### Point defects in crystals that contain germanium compared by change in volume per atom and density of states near the Fermi level

Here we collect calculated change in volume per atom and density of states near the Fermi level for 9 point defects in crystals that contain germanium. The calculations used PBEsol and were run in VASP.

| crystal | crystal structure | defect | change in volume (%) | DOS within 0.4 eV of the Fermi level (states/eV per atom) |
|---|---|---|---|---|
| GeSnSb2 | R3m | 25% Se | -4.5 | 0.38 |
| TiRuGe | P4/nmm | Si-doped, cell of 24 atoms | -0.5 | 0.57 |
| Si3Ge3Sn2 | R3m | 16.7% Ga | -0.3 | 0.14 |
| TiPdGe | P-62m | Sb-doped, cell of 27 atoms | 2.1 | 0.61 |
| Si5Ge2SnC4 | P3m1 | Al-doped, cell of 36 atoms | 0.3 | 0.13 |
| SiGePbC | P3m1 | 11.1% Sb | 1.9 | 0.19 |
| Y2MgGe2 | P4/mbm | 12.5% Si | -0.3 | 0.33 |
| Si2GeC | R3m | 12.5% Sb | 10.4 | 0.21 |
| Ge3Sn2 | Cm | 25% In | -0.9 | 0.18 |

Looking at the change in volume per atom column, the largest value is 10.4 % for Si2GeC with 12.5% Sb and the smallest is -4.5 % for GeSnSb2 with 25% Se. Knowing the density of states near the Fermi level of a crystal in this table tells you little about its change in volume per atom. If we separate out the 3 crystals that contain carbon, their mean change in volume per atom comes to 4.2 %, against -0.7 % for the rest.